Computed substitution energy and distance to the site's neighbours of selected point defects in crystals that contain germanium

The table below lists the substitution energy and distance to the site's neighbours of 11 point defects in crystals that contain germanium, all calculated with PBEsol in VASP.

```json
[
  {"crystal": "Si3GeO8", "crystal structure": "P2/m", "defect": "B-doped, cell of 48 atoms", "substitution energy (eV)": 5.428, "mean distance to neighbours (Å)": 1.9322},
  {"crystal": "SiGeSnN4", "crystal structure": "Cc", "defect": "Nb-doped, cell of 28 atoms", "substitution energy (eV)": -1.570, "mean distance to neighbours (Å)": 1.9631},
  {"crystal": "Si4Ge", "crystal structure": "R-3m", "defect": "Ga-doped, cell of 30 atoms", "substitution energy (eV)": 0.461, "mean distance to neighbours (Å)": 2.3766},
  {"crystal": "Si5Ge3", "crystal structure": "R3m", "defect": "As-doped, cell of 32 atoms", "substitution energy (eV)": 0.416, "mean distance to neighbours (Å)": 2.4359},
  {"crystal": "Co4Si3Ge", "crystal structure": "R3", "defect": "Cu-doped, cell of 32 atoms", "substitution energy (eV)": 1.419, "mean distance to neighbours (Å)": 2.5666},
  {"crystal": "Sc2Ge2S5", "crystal structure": "–", "defect": "As-doped, sheet, cell of 36 atoms", "substitution energy (eV)": 3.161, "mean distance to neighbours (Å)": 2.5806},
  {"crystal": "Si4Ge3Sn", "crystal structure": "P3m1", "defect": "Pb-doped, cell of 32 atoms", "substitution energy (eV)": 0.810, "mean distance to neighbours (Å)": 2.5833},
  {"crystal": "Si3Ge", "crystal structure": "P3m1", "defect": "Sb-doped, cell of 36 atoms", "substitution energy (eV)": 0.961, "mean distance to neighbours (Å)": 2.6105},
  {"crystal": "Si2GeSn", "crystal structure": "P-4m2", "defect": "Bi-doped, +2% biaxial strain in the (001) plane, cell of 32 atoms", "substitution energy (eV)": 1.002, "mean distance to neighbours (Å)": 2.6876},
  {"crystal": "SiGe", "crystal structure": "zinc blende", "defect": "Bi-doped, cell of 32 atoms", "substitution energy (eV)": 1.345, "mean distance to neighbours (Å)": 2.7005},
  {"crystal": "Mg8SiGe3", "crystal structure": "Pm-3m", "defect": "P-doped, cell of 24 atoms", "substitution energy (eV)": -0.446, "mean distance to neighbours (Å)": 2.7666}
]
```

The distance to the site's neighbours and the substitution energy do not appear to be related in any obvious way here. The distance to the site's neighbours is largest for P-doped Mg8SiGe3, at 2.7666 Å, and smallest for B-doped Si3GeO8, at 1.9322 Å. Although the distance to the site's neighbours of B-doped Si3GeO8 (1.9322 Å) is very close to that of Nb-doped SiGeSnN4 (1.9631 Å), the substitution energy is quite different: 5.428 eV against -1.570 eV.

The defects are neutral, and their energies are given for atoms exchanged with the pure elements.